For 15 crystals of space group Ama2, we calculated the band gap and formation energy with PBE, using CP2K. The results are given below. The column of mean atomic mass is determined by the formula, not by the calculations.

```
crystal	mean atomic mass (u)	band gap (eV)	formation energy (eV/atom)
NbVN2	43.0	0.0	-1.1083
Al2PbO4	46.5	3.9	-2.5205
Ca2SnS4	46.7	2.3	-1.3330
AlGaAg2S4	55.1	0.0	-0.5700
Ga2PbO4	58.7	3.4	-1.6277
Sr2SnS4	60.3	2.4	-1.4043
Ba2SnS4	74.5	2.4	-1.4487
HfNbN2	74.9	0.0	-1.4843
MgMn2Ir	81.6	0.0	0.0190
SnPb2S4	94.5	1.7	-0.4396
In2CdTe2Se2	107.9	0.2	-0.4754
TaNb2Sb	122.1	0.0	-0.1694
WMo	139.9	0.0	0.0911
Ta2NbSb	144.1	0.0	-0.1092
TaW3	183.1	0.0	0.0441
```

WMo has the highest formation energy in the table, and Al2PbO4 has the lowest formation energy. Where the formation energy is higher, the mean atomic mass is usually higher too.

NbVN2 departs from this trend. Its formation energy is higher than that of Ga2PbO4 (-1.1083 eV/atom against -1.6277 eV/atom), yet its mean atomic mass is lower (43.0 u against 58.7 u). The comparison of AlGaAg2S4 with HfNbN2 gives another counterexample. Of the two, AlGaAg2S4 has the higher formation energy, -0.5700 eV/atom against -1.4843 eV/atom. Its mean atomic mass, however, is lower than that of HfNbN2, 55.1 u against 74.9 u. Averaged over the 3 crystals that contain tantalum, the formation energy is -0.0782 eV/atom, against -1.0251 eV/atom for the other crystals. Along the series Ca2SnS4 -1.3330 eV/atom, Sr2SnS4 -1.4043 eV/atom, Ba2SnS4 -1.4487 eV/atom, each step down the group lowers the formation energy.